## Mean nearest-neighbour distance and density for a set of crystals of space group Fm-3m

Listed: mean nearest-neighbour distance and density of 7 crystals of space group Fm-3m, computed with PET-OMat-S in UPET 0.3.1. No calculation was needed for the mean atomic mass, which follows directly from the formula.

| crystal | mean nearest-neighbour distance (Å) | mean atomic mass (u) | density (g/cm³) |
|---|---|---|---|
| Au3W | 2.8203 | 194 | 18.624 |
| La2TiNiO6 | 2.1085 | 48 | 6.575 |
| NiMo3 | 2.6709 | 87 | 9.803 |
| Hf2Ga6C | 2.3496 | 87 | 8.771 |
| Cs2LiLaCl6 | 2.8940 | 62 | 3.252 |
| MnNi6O8 | 2.0229 | 36 | 5.944 |
| Sr2FeWO6 | 2.1362 | 51 | 6.551 |

The density ranges from 3.252 g/cm³ for Cs2LiLaCl6 to 18.624 g/cm³ for Au3W. A higher mean atomic mass mostly goes with a higher density here. The trend is not followed by Cs2LiLaCl6 and La2TiNiO6. The mean atomic mass of Cs2LiLaCl6 is higher (62 u, against 48 u for La2TiNiO6), while the density of Cs2LiLaCl6, at 3.252 g/cm³, is lower than the 6.575 g/cm³ of La2TiNiO6. The lower density of Cs2LiLaCl6 despite its heavier atoms is due to the volume per atom, 31.9 Å³ against 12.1 Å³ for La2TiNiO6. Since density is mean atomic mass over volume per atom, the extra volume accounts for the difference.